**Band gap, electron affinity and ionisation energy of sheets that contain sulfur: calculated values**

I ran rev-vdW-DF2 calculations in Quantum ESPRESSO 7.5 for 12 sheets that contain sulfur, and the table gives their band gap, electron affinity and ionisation energy.

```
crystal                      form  band gap (eV)  electron affinity (eV)  ionisation energy (eV)
CoSbS3               single layer            0.3                    5.10                   5.395
MoS2                     5 layers            1.0                    4.58                   5.557
WS2         turned 180°, S over W            1.4                    4.16                   5.566
Ge2Sb2S5    turned 180°, S over S            0.7                    5.07                   5.723
Ga2SeS                   2 layers            1.6                    4.26                   5.876
GaS                      4 layers            1.7                    4.21                   5.913
WS3                      2 layers            1.0                    4.94                   5.949
Sn3Se2S4             single layer            0.9                    5.46                   6.360
Sn2SeS3                  2 layers            0.8                    5.53                   6.365
ZrHf4S10                 2 layers            1.1                    5.42                   6.506
Hf4TiSnS12           single layer            0.5                    6.06                   6.523
ZrSn3S8              single layer            0.7                    6.10                   6.763
```

The ionisation energy and the electron affinity tend to move together in this set: crystals with a higher ionisation energy usually have a larger electron affinity. GaS does not follow this: its ionisation energy is higher than that of CoSbS3 (5.913 eV against 5.395 eV), yet its electron affinity is smaller (4.21 eV against 5.10 eV).